Point defects in crystals that contain nitrogen and their calculated distance to the site's neighbours and change in volume per atom

The table below lists the distance to the site's neighbours and change in volume per atom of 13 point defects in crystals that contain nitrogen, calculated with PET-OMAD-S in UPET.

```
crystal   crystal structure                     defect  mean distance to neighbours (Å)  change in volume (%)
Ti2CN                  Pmmn                     25% Pb                             2.71                 32.42
Ge3N4                 Fd-3m                   12.5% Cl                             2.49                 11.68
TaNb4N5               P-6m2                   8.33% Bi                             2.44                  2.89
Ga3AsN2                P3m1  S-doped, cell of 24 atoms                             2.37                  6.25
NbCrN                P4/nmm                     25% Bi                             2.34                  7.00
Ta2W3CN4              P-6m2  P-doped, cell of 40 atoms                             2.33                  2.07
HfMoN2                P-6m2                   11.1% Zr                             2.31                  0.18
Zr2HfN3              I4/mmm  H-doped, cell of 30 atoms                             2.29                 -0.11
Zr2N                 rutile                    12.5% O                             2.27                 -0.07
ZrHfN2                 C2/m                    6.25% C                             2.25                  0.48
ZrTiVN3                P3m1                    16.7% C                             2.15                  0.98
TaNbN                    Cm                    11.1% C                             2.15                  0.50
Ti3NbN4                Cmmm                    6.25% C                             2.09                  0.45
```

In most cases, a larger change in volume per atom is accompanied by a larger distance to the site's neighbours. ZrTiVN3 with 16.7% C departs from this tendency: its change in volume per atom is larger than that of HfMoN2 with 11.1% Zr (0.98 % against 0.18 %), yet its distance to the site's neighbours is smaller (2.15 Å against 2.31 Å).

The largest change in volume per atom in the table belongs to Ti2CN with 25% Pb, at 32.42 %, while the smallest is that of H-doped Zr2HfN3, at -0.11 %. Separating the 3 crystals that contain titanium from the remainder gives mean values of the change in volume per atom of 11.28 % and 3.09 %, respectively.